For 12 crystals that contain fluorine, the band gap and effective electron mass listed here were calculated with r2SCAN, using GPAW. The mean atomic mass in the table is not a result of the calculations but follows from the formula.

| crystal | structure | band gap (eV) | mean atomic mass (u) | electron mass (mₑ) |
|---|---|---|---|---|
| KClF4 | I4/mcm | 3.98 | 25 | 1.61 |
| CsAsF6 | R-3 | 6.64 | 40 | 0.90 |
| KInF4 | I-4m2 | 4.87 | 38 | 0.72 |
| Zn2BeF6 | C222 | 5.57 | 28 | 0.70 |
| AlCuF4 | P-43m | 0.84 | 28 | 0.55 |
| CsCdCO3F | P-6m2 | 2.14 | 46 | 0.41 |
| SrAgSF | P4/nmm | 1.67 | 62 | 0.37 |
| CsHgF3 | cubic perovskite | 1.41 | 78 | 0.36 |
| HgHF | half-Heusler | 1.17 | 74 | 0.26 |
| CaCdPF | P4/nmm | 1.61 | 51 | 0.26 |
| CsPbIF2 | P4/mmm | 2.42 | 101 | 0.24 |
| Ca2AsF | P-3m1 | 0.35 | 44 | 0.17 |

A larger effective electron mass is, for the most part, accompanied by a lower mean atomic mass. An exception appears with CsHgF3 and Ca2AsF. Although CsHgF3 has the larger effective electron mass (0.36 mₑ against 0.17 mₑ), its mean atomic mass of 78 u is higher than the 44 u of Ca2AsF. Of the crystals listed, KClF4 has the largest effective electron mass, 1.61 mₑ, and Ca2AsF the smallest, 0.17 mₑ.